## Band gap, ionisation energy and electron affinity of films with (110) faces

The table below gives the band gap, ionisation energy and electron affinity of 16 films with (110) faces, calculated with PBEsol in GPAW. The crystal structures were relaxed beforehand with PBE, a different method from the one used for the values here.

| crystal | crystal structure | film | band gap (eV) | ionisation energy (eV) | electron affinity (eV) |
|---|---|---|---|---|---|
| Li2BrCl(110) | P4/mmm | 10.7 Å | 5.38 | 6.753 | 1.377 |
| SiSn(110) | zinc blende | 8.6 Å, H-capped | 1.10 | 4.593 | 3.491 |
| HfSnO4(110) | C2/m | 11.3 Å | 2.34 | 7.273 | 4.933 |
| In2SbP(110) | – | 8 Å, Sb at the surface | 0.60 | 4.324 | 3.727 |
| InCuTe2(110) | I-42d | 8.9 Å | 0.68 | 4.784 | 4.099 |
| TiO2(110) | rutile | 13.1 Å | 2.08 | 7.413 | 5.338 |
| Ga5Sb3As2(110) | – | 11 Å, As at the surface | 0.34 | 4.674 | 4.338 |
| InCuSe2(110) | I-42d | 4.2 Å | 1.21 | 5.354 | 4.146 |
| Si(110) | diamond | 13.6 Å, H-capped | 0.82 | 4.628 | 3.812 |
| CsRbPtCl6(110) | F-43m | 14.7 Å | 1.80 | 6.785 | 4.987 |
| YScInN3(110) | I4mm | 9.5 Å | 0.71 | 3.804 | 3.099 |
| Hf2Sn3O10(110) | – | 7 Å, Hf at the surface | 1.65 | 6.092 | 4.439 |
| InSb(110) | – | 9 Å, Sb at the surface | 0.69 | 4.630 | 3.940 |
| CdTe(110) | – | 9 Å, Te at the surface | 1.32 | 5.332 | 4.010 |
| Al5Sb2As3(110) | – | 10 Å, Sb at the surface | 0.23 | 4.773 | 4.548 |
| SnO2(110) | – | 7 Å, Sn at the surface | 1.46 | 6.811 | 5.348 |

As a rule, though not without exceptions, the crystals with a larger electron affinity are also those with a higher ionisation energy. One departure from the trend involves Ga5Sb3As2(110) and Li2BrCl(110). The electron affinity is 4.338 eV for Ga5Sb3As2(110) and 1.377 eV for Li2BrCl(110), whereas the ionisation energy is 4.674 eV and 6.753 eV respectively, so the ionisation energy of Ga5Sb3As2(110) is lower despite its larger electron affinity. Among the crystals that contain oxygen, 4 in all, the mean electron affinity comes to 5.014 eV, whereas the other entries give a mean of 3.798 eV. The electron affinity ranges from 1.377 eV for Li2BrCl(110) up to 5.348 eV for SnO2(110).